## Data set of crystals that contain hydrogen with volume per atom and density

With PBE in VASP, the volume per atom and density were calculated for 10 crystals that contain hydrogen. The table collects the results. Of the listed quantities, only the mean atomic mass is not a calculated result, since the formula fixes it.

```
crystal  structure  mean atomic mass (u)  volume per atom (Å³)  density (g/cm³)
Sn5H         F-43m                 99.09                 27.78             5.92
AlH4        I4/mmm                  6.20                  8.66             1.19
Os2H          R-3m                127.16                 10.34            20.42
LiTmH4        R-3m                 29.98                  9.04             5.51
CsH6         P-31m                 19.85                 19.85             1.66
Sc3H2         Cmmm                 27.38                 14.59             3.12
Na3H2        P-4m2                 14.20                 29.39             0.80
Er3H     ReO3 type                125.70                 30.22             6.91
ZrH         P4/nmm                 46.12                 13.18             5.81
RbPtH6       Pm-3m                 35.82                  8.61             6.91
```

In this table, mean atomic mass and volume per atom show no clear relation. At the top end of the volume per atom range stands Er3H with 30.22 Å³. The bottom end is RbPtH6 with 8.61 Å³. For Os2H the mean atomic mass is 127.16 u, for Er3H it is 125.70 u, almost the same. The volume per atom differs clearly, with 10.34 Å³ for Os2H and 30.22 Å³ for Er3H. With PBE, calculated volumes tend to be slightly too large, so densities come out slightly too low.